Crystals of space group P3m1: calculated volume per atom, formation energy and density

Using the unnamed code with r2SCAN, we obtained the volume per atom, formation energy and density of 12 crystals of space group P3m1, listed below.

| crystal | volume per atom (Å³) | formation energy (eV/atom) | density (g/cm³) |
|---|---|---|---|
| Hf2VCN2 | 10.93 | -1.4216 | 11.34 |
| In3BN4 | 13.29 | 0.1043 | 6.42 |
| Hf5TaCN5 | 11.57 | -1.6345 | 13.82 |
| In6PN5 | 17.02 | -0.0505 | 6.42 |
| Sr3SiS | 35.01 | -0.9133 | 3.06 |
| MgGeBiN | 21.84 | -0.0781 | 6.08 |
| Al5InSbN5 | 13.86 | -0.9945 | 4.41 |
| Al2AgAuS4 | 18.26 | -0.7751 | 5.54 |
| TiVMo2N4 | 9.58 | -0.9698 | 7.52 |
| AlGa3In2P6 | 22.09 | -0.4767 | 4.08 |
| Cd2Sn2TeS3 | 29.92 | -0.4398 | 4.76 |
| Al3NiAg | 15.40 | -0.3101 | 5.34 |

Among these crystals, Sr3SiS has the largest volume per atom (35.01 Å³) and TiVMo2N4 the smallest (9.58 Å³). The density and the volume per atom broadly move in opposite directions: where the density is higher, the volume per atom is mostly smaller.

The trend does not hold for MgGeBiN and Al5InSbN5. Although MgGeBiN has the higher density (6.08 g/cm³ versus 4.41 g/cm³), its volume per atom of 21.84 Å³ is larger than the 13.86 Å³ of Al5InSbN5. Density is mean atomic mass over volume per atom, so the heavier atoms of MgGeBiN (79.98 u against 36.79 u for Al5InSbN5) make it the denser crystal despite its larger volume per atom.